The table lists the density of states near the Fermi level and net spin moment per atom of 13 films with (110) faces. All values were calculated with WC in FLEUR. Each crystal structure was first relaxed with PBEsol. The present values were calculated afterwards.

```
crystal        crystal structure                     film  DOS within 0.2 eV of the Fermi level (states/eV per atom)  net moment per atom (μB)
Co3Pt2Si(110)                  –  11 Å, Si at the surface                                                       1.22                       0.8
CoSi(110)              CsCl type                   11.7 Å                                                       0.61                       0.2
Mn2CoNi(110)              P4/mmm                    8.1 Å                                                       1.13                       2.0
NiCu(110)                 P4/mmm                    7.0 Å                                                       1.13                       0.3
FePt(110)                 P4/mmm                    9.5 Å                                                       0.88                       1.7
Co3PdPt2(110)                  –  11 Å, Pd at the surface                                                       1.28                       1.1
Eu2TeS(110)               P4/mmm                    9.1 Å                                                       1.95                       3.5
FeCo(110)                      –  10 Å, Co at the surface                                                       0.69                       2.2
NiAg(110)                      –   8 Å, Ag at the surface                                                       1.42                       0.2
Mn2AlCu(110)                Pmmm                    8.6 Å                                                       0.77                       1.5
MnNi2Sb(110)             Heusler                    8.4 Å                                                       0.65                       1.0
Ni2AgAu(110)                   –   8 Å, Au at the surface                                                       1.41                       0.2
Fe2NiPt(110)                Pmmm                    8.5 Å                                                       0.87                       1.7
```

The net spin moment per atom and the density of states near the Fermi level show no clear relation in this table.